Data brief: density of states near the Fermi level and maximum atomic spin moment of point defects in crystals that contain titanium

This brief records the density of states near the Fermi level and maximum atomic spin moment calculated for 13 point defects in crystals that contain titanium. All values came from r2SCAN calculations run in VASP.

```
crystal    crystal structure                                     defect  DOS within 0.4 eV of the Fermi level (states/eV per atom)  max. spin moment of an atom (μB)
HfTi2VO8                Cmm2  O vacancy (site 4 of 4), cell of 23 atoms                                                      0.097                              1.73
TiCrN2                P4/mmm                 Fe-doped, cell of 32 atoms                                                      0.293                              3.29
Y3TiO6                 P-62m                                    5.56% P                                                      0.294                              0.52
TiRu               CsCl type                                   6.25% Mn                                                      0.298                              3.92
TiFeO3                   R-3                                     25% Mn                                                      0.300                              3.77
TiTa2O6                 C2/m                                    4.17% N                                                      0.326                              1.02
Ti3NbO8                 Cmmm                  V-doped, cell of 24 atoms                                                      0.326                              2.08
Ti2CS               P6_3/mmc                 Co-doped, cell of 32 atoms                                                      0.327                              1.75
Ti2O3                   R-3c                 Mn-doped, cell of 40 atoms                                                      0.383                              4.31
TiTa2MoC2               P3m1                 Mn-doped, cell of 24 atoms                                                      0.402                              3.15
TiFe               CsCl type                                     25% Co                                                      0.527                              1.20
TiAl3                   C2/m                 Mn-doped, cell of 24 atoms                                                      0.544                              3.35
Ti                       fcc                 Mn-doped, cell of 27 atoms                                                      1.514                              3.74
```

Across the table, the maximum atomic spin moment ranged from 0.52 μB for Y3TiO6 with 5.56% P to 4.31 μB for Mn-doped Ti2O3. Sorting by the maximum atomic spin moment did not bring the density of states near the Fermi level into any clear order here. TiFeO3 with 25% Mn and Mn-doped Ti had nearly the same maximum atomic spin moment (3.77 μB and 3.74 μB) but clearly different densities of states near the Fermi level (0.300 states/eV per atom and 1.514 states/eV per atom).